Computed volume per atom and density of selected crystals of space group P3m1

We report calculated volume per atom and density for 7 crystals of space group P3m1. Calculations used PET-MAD-S 1.6 in UPET 0.3.1. The mean atomic mass is not a calculated quantity. It follows directly from the chemical formula.

```
crystal     volume per atom (Å³)  density (g/cm³)  mean atomic mass (u)
Ni2BrN                      14.5            6.058                 52.82
Y2Nb2SeSN4                  15.3            5.761                 53.07
Zn6TeSe2S3                  22.1            4.855                 64.50
Cu2SeS                      18.6            5.319                 59.53
K3NaAu8                     22.3           10.659                143.00
Y2AlGaN4                    14.6            4.702                 41.32
NbSi3C4                     11.3            4.139                 28.15
```

In most cases the volume per atom is larger where the mean atomic mass is higher. For Ni2BrN and Y2AlGaN4 the trend does not hold: Ni2BrN has the higher mean atomic mass (52.82 u, 41.32 u for Y2AlGaN4), and its volume per atom of 14.5 Å³ is smaller than the 14.6 Å³ of Y2AlGaN4. Mean volume per atom: 14.8 Å³ for the 3 crystals that contain nitrogen, 18.6 Å³ for the rest. The volume per atom ranges from 11.3 Å³ for NbSi3C4 to 22.3 Å³ for K3NaAu8.